# On the volume per atom, effective electron mass and minimum direct gap of crystals that contain yttrium

For 9 crystals that contain yttrium, the table gives the volume per atom, effective electron mass and minimum direct gap as calculated with LAK in VASP 6.6.1.

| crystal | volume per atom (Å³) | electron mass (mₑ) | minimum direct gap (eV) |
|---|---|---|---|
| YAlN2 (P4/mmm) | 12.309 | 0.127 | 0.922 |
| YGaIn4N6 (P3) | 15.697 | 0.155 | 1.234 |
| Y3Al2InN6 (P31m) | 15.312 | 0.267 | 1.870 |
| YScIn2N4 (Cm) | 13.192 | 0.188 | 1.894 |
| YScGaN3 (Imm2) | 12.262 | 0.418 | 2.228 |
| Y3Al2BN6 (P3m1) | 13.894 | 0.275 | 2.304 |
| YGaN2 (R-3m) | 12.260 | 0.454 | 2.486 |
| LaYAl2O6 (Imm2) | 10.767 | 0.772 | 4.774 |
| Y2O3 (Pbcn) | 14.476 | 1.211 | 4.948 |

Of the crystals in the table, Y2O3 has the largest effective electron mass, 1.211 mₑ, and YAlN2 the smallest effective electron mass, 0.127 mₑ. On the whole, a larger minimum direct gap goes with a larger effective electron mass. Compare YScIn2N4 and Y3Al2InN6: the first has the larger minimum direct gap, 1.894 eV against 1.870 eV, but its effective electron mass is smaller, 0.188 mₑ against 0.267 mₑ. Among the crystals, 3 contain indium. Their effective electron masses average 0.203 mₑ, those of the others 0.543 mₑ.